Listed here are 15 point defects in crystals that contain sulfur together with their change in volume per atom and maximum atomic spin moment, which were obtained from PBE+D3(BJ) calculations in GPAW.

| crystal | crystal structure | defect | change in volume (%) | max. spin moment of an atom (μB) |
|---|---|---|---|---|
| V2SeS3 | P3m1 | Te-doped, cell of 24 atoms | 3.6 | 0.77 |
| VWTe2S2 | P-6m2 | 25% Sb | −0.8 | 0.62 |
| TaFeS4 | P-6m2 | 25% Br | 4.1 | 1.46 |
| VSbS4 | P-6m2 | Pb-doped, cell of 24 atoms | −2.0 | 0.46 |
| TiWTe2S2 | P-6m2 | 12.5% Cl | −0.3 | 0.16 |
| VWS4 | P-6m2 | 25% Br | 5.3 | 0.00 |
| VMoS4 | P-6m2 | Nb-doped, cell of 24 atoms | 1.7 | 0.75 |
| VMoSe3S | P3m1 | 16.7% P, −1% biaxial strain in the (0001) plane | −5.2 | 0.61 |
| TaWSe2S2 | P3m1 | Cr-doped, cell of 24 atoms | −1.6 | 1.53 |
| VMoSe2S2 | P-6m2 | W-doped, +2.4% biaxial strain in the (0001) plane, cell of 24 atoms | 0.2 | 0.85 |
| V2Mo2Se3S5 | P3m1 | 11.1% As | −1.0 | 0.77 |
| Al4Se3S | P3m1 | Fe-doped, cell of 32 atoms | −1.2 | 2.67 |
| ZrHf2Se3S3 | P3m1 | V-doped, cell of 36 atoms | −1.9 | 1.14 |
| VMoTe2S2 | P-6m2 | 25% Cl | 1.8 | 0.69 |
| MoS2 | P6_3/mmc | Bi-doped, +1% biaxial strain in the (0001) plane, cell of 24 atoms | −0.1 | 0.19 |

Among these crystals, Fe-doped Al4Se3S has the largest maximum atomic spin moment, 2.67 μB, and VWS4 with 25% Br the smallest maximum atomic spin moment, 0.00 μB. Within this set, the change in volume per atom does not follow the maximum atomic spin moment in any obvious way. The 7 crystals that contain selenium have a mean maximum atomic spin moment of 1.19 μB, compared with 0.54 μB for the rest.